### Computed formation energy and net spin moment per atom for a set of crystals of space group Amm2

What follows is a table of formation energy and net spin moment per atom for 7 crystals of space group Amm2, computed with VASP at the PBEsol level. The mean atomic mass is included for reference and comes from the formula, not from the calculations.

| crystal | formation energy (eV/atom) | net moment per atom (μB) | mean atomic mass (u) |
|---|---|---|---|
| MnFe6Co | 0.030 | 2.01 | 56.12 |
| Mn3Ga2Fe3 | -0.077 | 1.17 | 58.97 |
| TaV3O8 | -2.446 | 0.33 | 38.48 |
| V2CrRh5 | -0.310 | 0.24 | 83.55 |
| Hf2NbMoO8 | -2.858 | 0.08 | 56.15 |
| Sr2ZrRuO6 | -2.607 | 0.07 | 46.35 |
| Ti3VMn4B4 | -0.505 | 0.05 | 38.13 |

A larger net spin moment per atom mostly goes together with a higher formation energy in this set, with some exceptions. Set against Ti3VMn4B4, Hf2NbMoO8 breaks the pattern: with 0.08 μB its net spin moment per atom is larger than the 0.05 μB of Ti3VMn4B4, but with -2.858 eV/atom its formation energy is lower than the -0.505 eV/atom of Ti3VMn4B4. The mean net spin moment per atom is 1.08 μB among the 3 crystals that contain manganese and 0.18 μB among the rest. Of all entries, MnFe6Co has the largest net spin moment per atom, at 2.01 μB, while Ti3VMn4B4 has the smallest net spin moment per atom, at 0.05 μB.

Whether every crystal in this set can be made is not something these calculations reveal, and some of the structures exist only on paper.